Each row holds one of 9 films that contain manganese, with its density of states near the Fermi level and net spin moment per atom as calculated by LDA in CP2K 2026.2. A prior relaxation with PBEsol provides the crystal structures for these calculations.

```
crystal         crystal structure    film  DOS within 0.2 eV of the Fermi level (states/eV per atom)  net moment per atom (μB)
MnSiSb2(11-20)               P3m1   8.1 Å                                                       0.62                      0.78
MnFe(110)               CsCl type   3.9 Å                                                       1.72                      2.81
MgMnGe(100)                P4/nmm   5.7 Å                                                       0.69                      0.88
MnCrAs2(010)               Pmc2_1   6.1 Å                                                       0.68                      1.25
MnGa(110)                  P4/mmm  15.1 Å                                                       0.58                      1.36
Mn2CoNi(110)               P4/mmm   4.0 Å                                                       1.18                      2.25
CaMn2Ge2(100)              I4/mmm   7.9 Å                                                       0.68                      0.97
MnZn(110)               CsCl type  10.4 Å                                                       0.79                      1.63
Mn2ZnAl(110)               P4/mmm   7.7 Å                                                       0.86                      1.45
```

MnGa(110) shows the lowest density of states near the Fermi level (0.58 states/eV per atom), while MnFe(110) shows the highest (1.72 states/eV per atom). Crystals with a larger net spin moment per atom mostly have a higher density of states near the Fermi level as well. Compare MnGa(110) with MgMnGe(100): MnGa(110) has a larger net spin moment per atom (1.36 μB against 0.88 μB), and still its density of states near the Fermi level is lower (0.58 states/eV per atom against 0.69 states/eV per atom).